### Films that contain tellurium: calculated density of states near the Fermi level, surface energy and band gap

For 6 films that contain tellurium we collect here the density of states near the Fermi level, surface energy and band gap, obtained from calculations with PBEsol in GPAW.

\begin{tabular}{lrrrrr}
\hline
crystal & crystal structure & film & DOS within 0.2 eV of the Fermi level (states/eV per atom) & surface energy (J/m²) & band gap (eV) \\
\hline
AgIrTe4(010) & P2\_1/c & 9.9 Å & 0.33 & 0.5 & 0.0 \\
ZnCoTe2(11-20) & R3m & 6.2 Å & 0.89 & 0.4 & 0.0 \\
CrPtTe2(11-20) & P-3m1 & 8.4 Å & 0.71 & 0.5 & 0.0 \\
ScTe(10-10) & NiAs type & 14.0 Å & 0.75 & 0.7 & 0.0 \\
Ta2GeTe(010) & Imm2 & 7.2 Å & 0.55 & 2.0 & 0.0 \\
RbMnTe2(100) & I-4m2 & 8.6 Å & 0.40 & 0.3 & 0.0 \\
\hline
\end{tabular}

In this set, no crystal exceeds Ta2GeTe(010) in surface energy (2.0 J/m²), and none falls below RbMnTe2(100) (0.3 J/m²). No clear connection between the density of states near the Fermi level and the surface energy emerges from these data.